Computed density, volume per atom and band gap for crystals of space group Pmn2_1

For 9 crystals of space group Pmn2_1, the table gives the density, volume per atom and band gap as calculated with PBE in the unnamed plane-wave code.

```
crystal,density (g/cm³),volume per atom (Å³),band gap (eV)
Al4BSbP2,3.0,20.87,0.00
Be3Se4,3.7,21.85,1.34
BeCd3Te4,5.5,32.24,1.08
Mg3CdSe4,3.8,27.68,2.01
Be3CdS4,3.3,16.87,3.22
Zn3BeTe4,5.4,27.63,1.61
Al3BP4,2.4,18.28,1.30
MgZn3Se3S,4.3,23.46,1.69
ScAl3N4,3.3,11.51,3.68
```

The volume per atom and the density follow a common tendency, with a larger volume per atom generally going with a higher density. The tendency does not hold for Al3BP4 and ScAl3N4. With a volume per atom of 18.28 Å³, Al3BP4 exceeds ScAl3N4 (11.51 Å³) in this respect, but its density of 2.4 g/cm³ is lower than that of ScAl3N4, which is 3.3 g/cm³. In units of u and Å³, the ratio of mean atomic mass to volume per atom, times 1.6605, gives the density in g/cm³. Crystals that contain aluminium, 3 in number, reach a mean volume per atom of 16.89 Å³, while the others reach 24.96 Å³. The volume per atom ranges from 11.51 Å³ for ScAl3N4 to 32.24 Å³ for BeCd3Te4. Close agreement in volume per atom, 27.68 Å³ for Mg3CdSe4 and 27.63 Å³ for Zn3BeTe4, comes with a clear difference in density, 3.8 g/cm³ and 5.4 g/cm³.